Calculated formation energies of crystals that contain boron

The table lists the formation energies of 9 crystals that contain boron, calculated with PBEsol in SIESTA. The mean atomic mass is not a calculated result. It follows from the formula.

| crystal | structure | mean atomic mass (u) | formation energy (eV/atom) |
|---|---|---|---|
| YNi4B | P6/mmm | 55.7 | -0.5197 |
| CoReB | Pnma | 85.3 | -0.3729 |
| MgGeB2C | Pmn2_1 | 26.1 | 0.3648 |
| Al2BAsP2 | P3m1 | 33.6 | -0.2896 |
| HfTi3B8 | P6/mmm | 34.0 | -1.1425 |
| In6BAs2P5 | I4mm | 71.7 | 0.0945 |
| Al2B4P3N3 | Cm | 19.3 | -0.4139 |
| YCo2Ni2B | C222 | 55.8 | -0.4159 |
| InB3As2N2 | R3m | 40.6 | 0.0517 |

No clear trend connects the mean atomic mass with the formation energy here. The 3 crystals that contain arsenic have a mean formation energy of -0.0478 eV/atom, the others one of -0.4167 eV/atom.